Table of calculated density and mean nearest-neighbour distance: crystals that contain niobium

The table reports density and mean nearest-neighbour distance for 10 crystals that contain niobium. These values were not measured but calculated, with PBE in VASP. It should be kept in mind that the mean atomic mass follows from the formula and is not a calculated result.

```
crystal                  density (g/cm³)  mean atomic mass (u)  mean nearest-neighbour distance (Å)
Ta3Nb2C5 (C2/m)                     11.6                 78.87                                2.230
Ta2NbWO8 (Immm)                      9.0                 63.89                                2.018
Ta2Nb2Al10CuAg (I4/mmm)              6.3                 61.81                                2.729
TaNb5N6 (Pmm2)                       9.2                 60.79                                2.231
TiTaNbC3 (I4mm)                      9.1                 59.63                                2.178
TaNb6C7 (P-6m2)                      8.4                 58.75                                2.274
Nb2CN (Pmmm)                         8.0                 52.96                                2.206
Y6TaNbO14 (C2/m)                     5.8                 46.88                                2.102
ZrNbO4 (Pc)                          6.0                 41.35                                2.077
NaNb2AlO6 (P4/mmm)                   4.3                 33.18                                2.156
```

The density is highest for Ta3Nb2C5 (11.6 g/cm³) and lowest for NaNb2AlO6 (4.3 g/cm³). In most cases, the density is higher where the mean atomic mass is higher. One deviation is seen for Ta2NbWO8 compared with TaNb5N6: the mean atomic mass is higher for Ta2NbWO8 (63.89 u) than for TaNb5N6 (60.79 u), whereas the density of Ta2NbWO8 (9.0 g/cm³) is lower than that of TaNb5N6 (9.2 g/cm³). Density is obtained as the ratio of the mean atomic mass to the volume per atom. For masses in u and volumes in Å³, a factor of 1.6605 converts the result to g/cm³. For the remaining crystals the mean density is 6.8 g/cm³, whereas for the 4 crystals that contain carbon it is 9.3 g/cm³.

As is common for PBE, the calculated volumes are expected to be slightly too large and the densities slightly too small. These calculations leave open whether every crystal listed can actually be prepared. Some of them exist only on paper.